This table holds outward shift of the neighbours and maximum shift of a host atom for 9 point defects in crystals that contain tin. The values come from PBEsol calculations run in the unnamed code.

```
crystal,crystal structure,defect,mean outward shift of neighbours (Å),max. shift of a host atom (Å)
SnSe,rock salt,"Se-on-Sn antisite, cell of 32 atoms",0.06,0.055
Y4Sn3,I-43d,"Sn-on-Y antisite, cell of 28 atoms",-0.01,0.167
Si5SnC6,P3m1,"C vacancy (site 4 of 6), cell of 47 atoms",0.01,0.146
GeSnSb2Te5,Cm,"Te vacancy (site 4 of 5), cell of 35 atoms",-0.09,0.471
Sn3Se3S,–,"Sn-on-Se antisite (2-fold site), sheet, cell of 28 atoms",-0.10,0.432
Si2Ge3Sn,P3m1,"Sn-on-Ge antisite (site 2 of 6), cell of 48 atoms",0.11,0.177
Mg2SnPbSe4,Pmm2,"Se vacancy (site 3 of 4), cell of 31 atoms",-0.07,0.373
GeSn4Te4Se,Cm,"Se-on-Sn antisite (site 4 of 4), cell of 30 atoms",0.01,0.220
AlAgSnTe4,I-4,"Ag-on-Al antisite, cell of 35 atoms",0.10,0.120
```

The Te vacancy in GeSnSb2Te5 tops the table in maximum shift of a host atom with 0.471 Å, while the Se-on-Sn antisite in SnSe comes last with 0.055 Å. In most pairs, the crystal with the larger maximum shift of a host atom has the smaller outward shift of the neighbours. The tendency does not hold for the Sn-on-Ge antisite in Si2Ge3Sn and the Se-on-Sn antisite in SnSe. The maximum shift of a host atom of the Sn-on-Ge antisite in Si2Ge3Sn is larger, at 0.177 Å against 0.055 Å, but its outward shift of the neighbours is larger: 0.11 Å against 0.06 Å.